## Calculated maximum atomic spin moment, band gap on the k-point mesh and lattice parameter a of crystals of space group Im-3m that contain fluorine

The table lists the maximum atomic spin moment, band gap on the k-point mesh and lattice parameter a of 11 crystals of space group Im-3m that contain fluorine, calculated with PBE+U in VASP. A gap below 0.1 eV counts as zero.

\begin{tabular}{lrrr}
\hline
crystal & max. spin moment of an atom (μB) & gap on the k-point mesh (eV) & a (Å) \\
\hline
Mn3BiF12 & 3.9 & 0.0 & 8.16 \\
AlCo3F12 & 3.4 & 0.7 & 7.58 \\
K4MgMn3F12 & 4.7 & 3.5 & 8.42 \\
Na4Mn3ZnF12 & 4.7 & 1.9 & 8.33 \\
Cr3SbF12 & 2.9 & 1.5 & 8.04 \\
Cr3BiF12 & 2.9 & 2.7 & 8.14 \\
Rb4Mn3ZnF12 & 4.7 & 3.2 & 8.56 \\
K4Fe3NiF12 & 3.8 & 3.3 & 8.32 \\
Na4MgFe3F12 & 3.8 & 2.4 & 8.16 \\
K4Mn3ZnF12 & 4.7 & 2.9 & 8.46 \\
K4MgNi3F12 & 1.8 & 5.2 & 8.12 \\
\hline
\end{tabular}

The largest lattice parameter a in the table belongs to Rb4Mn3ZnF12, at 8.56 Å, and the smallest lattice parameter a to AlCo3F12, at 7.58 Å. In most cases, the crystals with the larger maximum atomic spin moment also have the larger lattice parameter a.

A departure from this pattern appears for AlCo3F12 and K4MgNi3F12. The maximum atomic spin moment is larger for AlCo3F12 (3.4 μB) than for K4MgNi3F12 (1.8 μB), yet the lattice parameter a is smaller for AlCo3F12 (7.58 Å) than for K4MgNi3F12 (8.12 Å). Averaged over the 3 crystals that contain zinc, the lattice parameter a is 8.45 Å, against 8.12 Å for the rest. Calculations of this kind do not show whether all of these crystals can be made. Some of them exist only on paper.